Listed below are 9 crystals of four elements together with their minimum direct gap, effective electron mass and effective hole mass. The values come from rSCAN calculations performed in VASP. The geometries were taken from an earlier relaxation performed with PBE.

```
crystal      structure  minimum direct gap (eV)  electron mass (mₑ)  hole mass (mₑ)
Cd4HgTe3S2          Cm                    0.461                0.07           0.158
GaInBi2O6        P-6m2                    2.252                0.42           1.357
Hf2Pt2SeS7          Cm                    1.013                0.44           1.087
Al3GaB2As6          Cm                    0.580                0.24           0.235
Al2Ga3InN6        P3m1                    1.249                0.22           0.677
AlGa4As4P           Cm                    1.163                0.07           0.151
ZnCdSeS             Cm                    1.454                0.13           0.374
Al3In2Sb4As       Imm2                    0.710                0.06           0.125
Al3Ga2Sb4As       Imm2                    0.810                0.16           0.131
```

Among the crystals listed, Hf2Pt2SeS7 has the largest effective electron mass, at 0.44 mₑ, while Al3In2Sb4As has the smallest, at 0.06 mₑ. A larger effective electron mass usually goes with a larger effective hole mass in this table. A case that does not fit is the comparison of Al3Ga2Sb4As (effective electron mass 0.16 mₑ, effective hole mass 0.131 mₑ) with Cd4HgTe3S2 (effective electron mass 0.07 mₑ, effective hole mass 0.158 mₑ), where the larger effective electron mass is accompanied by a smaller effective hole mass. Splitting the table by whether the crystals contain arsenic gives mean effective electron masses of 0.13 mₑ for those 4 and 0.26 mₑ for the rest.